## Energy above the bulk and band gap computed for single layers that contain tellurium

This section treats 11 single layers that contain tellurium. The table gives their energy above the bulk and band gap, each computed with r2SCAN+rVV10 in VASP.

```
crystal	energy above the bulk (J/m²)	band gap (eV)
PbPTe3	0.24	1.3
ScInTe3	0.26	0.8
GeSnBi4Te8	0.30	0.9
MoTe4Br	0.30	1.3
GaBi2SbTe6	0.31	0.4
Ge2BiSb3Te8	0.31	0.6
Ge2Sb4Te7Se	0.32	0.4
InGeSbTe4	0.33	0.5
Ge2Te3	0.34	0.0
ReWTeS3	0.38	0.0
ZrSiTe	0.43	0.0
```

- ZrSiTe shows the highest energy above the bulk in the table (0.43 J/m²), while PbPTe3 shows the lowest (0.24 J/m²).
- The table shows a general tendency for the band gap to drop as the energy above the bulk grows.
- One exception concerns MoTe4Br and ScInTe3: MoTe4Br has the higher energy above the bulk, 0.30 J/m² compared with 0.26 J/m², but its band gap, 1.3 eV, is larger than the 0.8 eV of ScInTe3.